The table below gives the mean nearest-neighbour distance, density and elastic constant C12 for 13 crystals of space group R-3m that contain sulfur, all of them calculated with PET-OMat-S in UPET.

| crystal | mean nearest-neighbour distance (Å) | density (g/cm³) | C12 (GPa) |
|---|---|---|---|
| Co3PtSnS2 | 2.290 | 8.753 | 52 |
| Al2TeS | 2.724 | 4.168 | 39 |
| Ga2TeS | 2.768 | 5.579 | 42 |
| Sn5Se4S | 2.999 | 5.749 | 27 |
| In2TeS | 2.956 | 5.997 | 42 |
| HgSbS2 | 2.835 | 6.722 | 43 |
| ZrSiS4 | 2.457 | 3.785 | 113 |
| ZnSnS2 | 2.680 | 4.997 | 58 |
| NiAuS2 | 2.303 | 7.481 | 49 |
| CoCuS2 | 2.351 | 5.597 | 102 |
| Hf2Ni3S2 | 2.350 | 9.611 | 90 |
| Pb8Te4SeS3 | 3.108 | 7.731 | 25 |
| Pb2SeS | 3.037 | 7.649 | 27 |

Crystals with a larger mean nearest-neighbour distance tend to have a lower elastic constant C12, although the trend is not strict. The trend breaks down for ZrSiS4 relative to Co3PtSnS2. Its mean nearest-neighbour distance is larger, at 2.457 Å against 2.290 Å, but its elastic constant C12 is higher, at 113 GPa against 52 GPa. A further exception is found for HgSbS2 and Al2TeS: HgSbS2 has the larger mean nearest-neighbour distance (2.835 Å against 2.724 Å), yet its elastic constant C12 of 43 GPa is higher than the 39 GPa of Al2TeS. The elastic constant C12 ranges from 25 GPa for Pb8Te4SeS3 to 113 GPa for ZrSiS4. Splitting the table, the 3 crystals that contain selenium average 26 GPa in elastic constant C12, while the others average 63 GPa.